## Log entry, crystals that contain lead: density and volume per atom

Below are calculated density and volume per atom for 12 crystals that contain lead. The method throughout is PBE, and the code is VASP.

```
crystal     structure  density (g/cm³)  volume per atom (Å³)
SiPb2C13           P1             5.47                 11.36
PbB          wurtzite             8.65                 20.93
PbO              Pbcm             8.47                 21.87
Ag2Pb          P4/nmm            10.30                 22.73
Pb2H         P4_2/nmc             9.71                 23.68
SnPb5Se6           Pm             7.57                 29.76
LiPb2          P6/mmm             7.83                 29.78
SiPb      zinc blende             6.29                 31.07
CsMoPb4        P6/mmm             9.12                 32.08
Pb2Cl     cubic Laves             7.75                 32.13
Tb3YPb           P3m1             7.82                 32.82
PbTe              R3m             7.85                 35.43
```

No crystal in the table has a volume per atom above that of PbTe (35.43 Å³) or below that of SiPb2C13 (11.36 Å³). Do not look for a trend between the density and the volume per atom here, because the table does not show one. Keep in mind that density equals mean atomic mass over volume per atom. In u and Å³ this needs a factor of 1.6605 to come out in g/cm³.